**Results for crystals of space group R3: effective hole mass, band gap and effective electron mass**

We calculate the effective hole mass, band gap and effective electron mass of 6 crystals of space group R3 with PBE in SIESTA, and the table below gives the results. These calculations start from structures that we relax beforehand with r2SCAN. We add the mean atomic mass from the formula. It is not a result of the calculations. Calculations like these cannot tell whether every listed crystal can be made, and some exist only on paper.

\begin{tabular}{lrrrr}
\hline
crystal & hole mass (mₑ) & band gap (eV) & mean atomic mass (u) & electron mass (mₑ) \\
\hline
Mg2SiSnO6 & 2.09 & 3.664 & 29.1 & 0.4 \\
Mg2TiGeO6 & 1.54 & 3.249 & 26.5 & 1.4 \\
MgZrCdGeO6 & 2.03 & 3.126 & 39.7 & 0.4 \\
MgHfCdGeO6 & 2.12 & 3.056 & 48.4 & 0.3 \\
MgCdSiGeO6 & 2.17 & 2.686 & 33.3 & 0.3 \\
MgCdGeSnO6 & 2.08 & 1.588 & 42.4 & 0.2 \\
\hline
\end{tabular}

As a tendency, the table pairs a larger band gap with a larger effective electron mass. Mg2SiSnO6 and Mg2TiGeO6 go against this tendency: Mg2SiSnO6 has the larger band gap (3.664 eV against 3.249 eV), yet its effective electron mass is smaller, 0.4 mₑ against 1.4 mₑ.